# Crystals with the half-Heusler structure: elastic constant C11, mean nearest-neighbour distance and elastic constant C12

The table lists elastic constant C11, mean nearest-neighbour distance and elastic constant C12 for 12 crystals with the half-Heusler structure, calculated with r2SCAN in the unnamed code.

| crystal | C11 (GPa) | mean nearest-neighbour distance (Å) | C12 (GPa) |
|---|---|---|---|
| RbNaSe | 32.7 | 3.270 | 11.61 |
| CaMgGe | 103.6 | 2.927 | 15.72 |
| DyPtBi | 124.6 | 2.908 | 51.82 |
| MnPdSb | 128.1 | 2.687 | 90.07 |
| ScAuGe | 146.8 | 2.700 | 88.68 |
| ScAuSn | 150.6 | 2.799 | 75.49 |
| TiAlCu | 198.7 | 2.502 | 79.40 |
| NiRuSi | 228.2 | 2.369 | 200.46 |
| HfPtSi | 246.9 | 2.629 | 137.55 |
| TiNiSi | 295.0 | 2.399 | 108.57 |
| VFeSb | 314.5 | 2.491 | 105.38 |
| RuWSi | 325.3 | 2.508 | 198.84 |

The mean nearest-neighbour distance of RbNaSe, 3.270 Å, is the largest in the table. That of NiRuSi, 2.369 Å, is the smallest. Mean nearest-neighbour distance and elastic constant C12 tend to move in opposite directions: where mean nearest-neighbour distance is larger, elastic constant C12 is mostly lower. One exception: MnPdSb, with mean nearest-neighbour distance 2.687 Å, has an elastic constant C12 of 90.07 GPa, while TiAlCu, with mean nearest-neighbour distance 2.502 Å, has 79.40 GPa. So MnPdSb has the larger mean nearest-neighbour distance but its elastic constant C12 is higher. For TiAlCu and RuWSi, mean nearest-neighbour distance is almost the same (2.502 Å, 2.508 Å), while elastic constant C12 is clearly not (79.40 GPa, 198.84 GPa).